**Calculated density, lattice parameter a and band gap for crystals with the zinc-blende structure**

For 6 crystals with the zinc-blende structure, we calculated the density, lattice parameter a and band gap with r2SCAN+D3(BJ)+SOC, running the unnamed code. Here is what came out.

| crystal | density (g/cm³) | a (Å) | band gap (eV) |
|---|---|---|---|
| ZnO | 5.8 | 4.54 | 1.11 |
| ZnTe | 5.7 | 6.08 | 1.61 |
| AgBr | 5.2 | 6.20 | 1.45 |
| ZnS | 4.2 | 5.36 | 2.75 |
| HgTe | 7.9 | 6.51 | 0.00 |
| ZnSe | 5.4 | 5.63 | 1.82 |

As a rough rule here, the higher the density, the smaller the band gap. ZnTe and AgBr go against this. The density of ZnTe is higher (5.7 g/cm³ versus 5.2 g/cm³), but its band gap, 1.61 eV, is larger than the 1.45 eV of AgBr. For ZnO 1.11 eV, ZnS 2.75 eV, ZnSe 1.82 eV, ZnTe 1.61 eV, with one element swapped for the next one down the group, the band gap changes direction along the way.